# Calculated Sommerfeld coefficient, maximum instantaneous d-shell moment and quasiparticle mass enhancement of crystals of space group P4/mmm

Values of Sommerfeld coefficient, maximum instantaneous d-shell moment and quasiparticle mass enhancement for 9 crystals of space group P4/mmm are given below. They were calculated with w2dynamics at the PBEsol+DMFT level. Structures were taken from an earlier relaxation with r2SCAN. DMFT describes the paramagnet at 600 K.

| crystal | Sommerfeld coefficient γ (mJ/(K²·mol of atoms)) | max. instantaneous moment of a d shell (μB) | mass enhancement |
|---|---|---|---|
| TiAlAg2 | 3.199 | 1.77 | 1.555 |
| FeSi2 | 0.847 | 1.57 | 1.348 |
| LaYTi2O6 | 1.319 | 1.31 | 1.284 |
| ZrTiN2 | 1.202 | 1.45 | 1.194 |
| Ti2AlW | 1.506 | 1.61 | 1.096 |
| Zr2TiAl | 2.925 | 1.65 | 1.087 |
| NiSiGe | 0.863 | 0.99 | 1.083 |
| Pd4SiGe | 0.808 | 0.76 | 1.020 |
| NiPt3Si4Ge4 | 0.909 | 0.98 | 1.013 |

A larger maximum instantaneous d-shell moment tends to go with a larger Sommerfeld coefficient. This is a tendency, not a strict rule. Compare FeSi2 with LaYTi2O6. The maximum instantaneous d-shell moment is 1.57 μB for FeSi2 and 1.31 μB for LaYTi2O6. The Sommerfeld coefficient is 0.847 mJ/(K²·mol of atoms) for FeSi2 and 1.319 mJ/(K²·mol of atoms) for LaYTi2O6, so FeSi2 has the smaller Sommerfeld coefficient despite its larger maximum instantaneous d-shell moment. Averaged over the 3 crystals that contain germanium, the maximum instantaneous d-shell moment is 0.91 μB. Over the remaining crystals it is 1.56 μB.